Computed electron affinity, ionisation energy and minimum direct gap for films that contain oxygen

The table below lists the electron affinity, ionisation energy and minimum direct gap of 10 films that contain oxygen, all calculated with revTPSS in VASP. Before these calculations, the structures were relaxed with a different method, r2SCAN.

```
crystal       crystal structure    film  electron affinity (eV)  ionisation energy (eV)  minimum direct gap (eV)
Sr2PdO3(010)               Immm   8.0 Å                   2.976                   3.205                      0.2
Ag2O(111)                 Pn-3m  11.1 Å                   4.504                   4.875                      0.4
TaRhO4(110)              I4_1md   9.5 Å                   5.827                   6.472                      0.7
Ag4WO4(001)              I4/mmm   4.8 Å                   3.730                   5.150                      1.4
V2O5(010)                  Pmmn  17.5 Å                   5.514                   6.584                      1.6
ScTaO4(010)                 P-1  10.2 Å                   0.989                   3.513                      2.5
NaIO4(001)               I4_1/a   8.8 Å                   5.707                   8.337                      2.6
ZrO2(100)              P4_2/nmc   5.4 Å                   1.990                   4.699                      2.7
MgTi2O5(001)               Cmcm  10.0 Å                   3.612                   6.035                      2.8
CaMoO4(001)              I4_1/a  11.3 Å                   3.902                   7.370                      3.5
```

There is a general tendency in the table for the ionisation energy to be higher when the electron affinity is larger. The trend does not hold for Ag2O(111) and MgTi2O5(001). With 4.504 eV, Ag2O(111) has the larger electron affinity (against 3.612 eV for MgTi2O5(001)), but its ionisation energy is lower: 4.875 eV against 6.035 eV. One more exception involves TaRhO4(110) and CaMoO4(001). If we compare the two, the electron affinity of TaRhO4(110) is larger, 5.827 eV against 3.902 eV. Its ionisation energy, however, is lower: 6.472 eV for TaRhO4(110) and 7.370 eV for CaMoO4(001). The ionisation energy ranges from 3.205 eV for Sr2PdO3(010) to 8.337 eV for NaIO4(001).